**Point defects in crystals that contain selenium, calculated change in volume per atom and substitution energy**

Listed are 8 point defects in crystals that contain selenium with their change in volume per atom and substitution energy, as calculated with PET-OMat-S+D3(BJ) in UPET 0.3.1.

| crystal | crystal structure | defect | change in volume (%) | substitution energy (eV) |
|---|---|---|---|---|
| Ga4SeS3 | P3m1 | I-doped, −2.4% biaxial strain in the (0001) plane, cell of 32 atoms | 1.05 | 0.8 |
| InSe | P-6m2 | Pb-doped, cell of 32 atoms | 0.88 | 1.1 |
| MoSe2 | P6_3/mmc | W-doped, cell of 24 atoms | 0.12 | 0.4 |
| Mo4Se7S | P3m1 | W-doped, cell of 36 atoms | 0.06 | 0.4 |
| Cd2SeS | P3m1 | Au-doped, cell of 36 atoms | -0.63 | 2.0 |
| BiSb3Te3Se3 | R3m | As-doped, cell of 30 atoms | -1.19 | 0.7 |
| WSeS | P-6m2 | Fe-doped, cell of 24 atoms | -1.28 | 2.4 |
| Ga2TeSe | P-6m2 | S-doped, cell of 32 atoms | -1.63 | -0.8 |

No clear link between the substitution energy and the change in volume per atom appears here. The highest substitution energy is found for Fe-doped WSeS and the lowest substitution energy for S-doped Ga2TeSe, at 2.4 eV and -0.8 eV.

All defects are neutral. Their energies refer to exchange of atoms with the pure elements.